### Results for crystals of two elements: minimum optical phonon frequency, density and maximum zone-centre phonon frequency without LO shift

In UPET, we ran PET-OMat-S calculations on 8 crystals of two elements. The table holds the resulting minimum optical phonon frequency, density and maximum zone-centre phonon frequency without LO shift.

```
crystal  structure  min. optical phonon at Γ (cm⁻¹)  density (g/cm³)  max. phonon at Γ, no LO shift (cm⁻¹)
Zr3Al        Pm-3n                           102.41            5.878                                238.61
Ru4N         Pm-3m                          -174.77           10.930                                357.76
CoW3         Fm-3m                           131.07           16.913                                191.33
Ta2Nb3        R-3m                            99.30           11.630                                184.84
Si3Ge       P2_1/m                            72.39            3.080                                491.21
ZnAu5          R32                            34.29           16.588                                143.99
Si7Ge         Pmm2                           112.44            2.691                                497.51
Mo3P2       P4/mbm                           -83.33            8.214                                394.82
```

Of all crystals in the table, CoW3 has the highest density (16.913 g/cm³), and Si7Ge has the lowest density (2.691 g/cm³). In most cases, the crystals whose density is higher are those whose maximum zone-centre phonon frequency without LO shift is lower. Ru4N and Zr3Al go against this tendency. The density is 10.930 g/cm³ for Ru4N and 5.878 g/cm³ for Zr3Al, so it is higher for Ru4N, but the maximum zone-centre phonon frequency without LO shift of Ru4N is higher: 357.76 cm⁻¹ compared with 238.61 cm⁻¹.

By convention, the table gives imaginary phonon frequencies as negative values. If such a value occurs, the structure is not stable in this form.